Computed effective hole mass and lattice parameter a for crystals of space group P-4m2

The table lists effective hole mass and lattice parameter a for 6 crystals of space group P-4m2, all computed with AM05 in Quantum ESPRESSO 7.5.

```
crystal  hole mass (mₑ)   a (Å)
GeSiC2              0.4  3.1577
TiSiC2              1.2  3.1796
ScNbO4              1.3  3.4857
Zn2TeSe             0.2  4.1558
Cd2SeS              0.2  4.2223
Cd2TeSe             0.1  4.4790
```

Cd2TeSe tops the table in lattice parameter a with 4.4790 Å, while GeSiC2 sits at the bottom with 3.1577 Å. The effective hole mass and the lattice parameter a tend to move in opposite directions: larger effective hole mass, smaller lattice parameter a. Compare ScNbO4 and GeSiC2: the effective hole mass of ScNbO4 is larger (1.3 mₑ against 0.4 mₑ), while its lattice parameter a is larger (3.4857 Å against 3.1577 Å). Split the table: the 3 crystals that contain selenium average 4.2857 Å in lattice parameter a, the others 3.2743 Å.